### Table of formation energy and density of states near the Fermi level for crystals that contain zirconium

For 8 crystals that contain zirconium, the table gives the formation energy and density of states near the Fermi level as calculated in CP2K 2026.2 at the PBE level. The column for mean atomic mass comes from the formula, not from the calculations.

| crystal | structure | formation energy (eV/atom) | mean atomic mass (u) | DOS within 0.2 eV of the Fermi level (states/eV per atom) |
|---|---|---|---|---|
| ZrHfSe4 | R-3m | −1.03 | 98 | 0.324 |
| Zr2Hf2N3 | R3m | −1.61 | 83 | 0.644 |
| ZrHf2C3 | P-3m1 | −1.03 | 81 | 0.141 |
| MgZrAs2 | R-3m | −0.78 | 66 | 0.205 |
| ZrHfNb2N4 | Pmmm | −1.46 | 64 | 0.455 |
| Zr2TiPdSi4 | Pm | −0.62 | 56 | 0.592 |
| ZrSeSN2 | I-4m2 | −0.09 | 46 | 0.634 |
| ZrTiSi4 | Amm2 | −0.61 | 42 | 0.234 |

Knowing the formation energy of a crystal in this table tells little about its density of states near the Fermi level.